# Calculated band gap and mean nearest-neighbour distance of crystals of space group P3m1

The band gap and mean nearest-neighbour distance of 11 crystals of space group P3m1 are listed in the table below. All values were calculated with WC in GPAW.

```
crystal	band gap (eV)	mean nearest-neighbour distance (Å)
InAlN2	0.93	1.9546
AlGaAsP	1.00	2.3966
InAgS2	0.00	2.4546
MgCd2S3	1.47	2.4829
TiAl2CoNi2	0.00	2.4860
InAgSe2	0.00	2.5779
MgCd2Se3	0.92	2.6022
AlAgTe2	0.00	2.7260
AgInTe2	0.00	2.7347
MgCd2Te3	1.04	2.7946
Pb3TeSeS	0.27	3.0306
```

The mean nearest-neighbour distance is largest for Pb3TeSeS (3.0306 Å) and smallest for InAlN2 (1.9546 Å). A clear correlation between mean nearest-neighbour distance and band gap is not found in the present data. The mean nearest-neighbour distance grows monotonically as one element is moved down its group: MgCd2S3 2.4829 Å, MgCd2Se3 2.6022 Å, MgCd2Te3 2.7946 Å. Despite almost equal mean nearest-neighbour distances, 2.4829 Å for MgCd2S3 and 2.4860 Å for TiAl2CoNi2, the two differ markedly in band gap: 1.47 eV against 0.00 eV.